### Crystals that contain hydrogen: band gaps

Here are 7 crystals that contain hydrogen together with their band gaps. These values are calculated, not measured: the method is rSCAN, and the program is GPAW 26.7.0. Before these calculations, the crystal structures had been relaxed with PBE. One column is different: the mean atomic mass is simply taken from the formula of each crystal.

| crystal | band gap (eV) | mean atomic mass (u) |
|---|---|---|
| YHO2 (Pmn2_1) | 5.348 | 30.48 |
| BaHCl (P4/nmm) | 3.812 | 57.93 |
| YGaH2O4 (Pm) | 3.644 | 28.08 |
| GaHO2 (Pmn2_1) | 3.538 | 25.68 |
| CsRb3H2Br2 (I4/mmm) | 3.158 | 68.89 |
| CaHfH6 (R-3m) | 0.000 | 28.08 |
| SrHfH6 (R-3m) | 0.000 | 34.02 |

Splitting the table helps here. The 3 crystals that contain oxygen average 4.177 eV in band gap, while the rest average 1.742 eV. The mean atomic mass and the band gap do not seem to follow each other here in any clear way.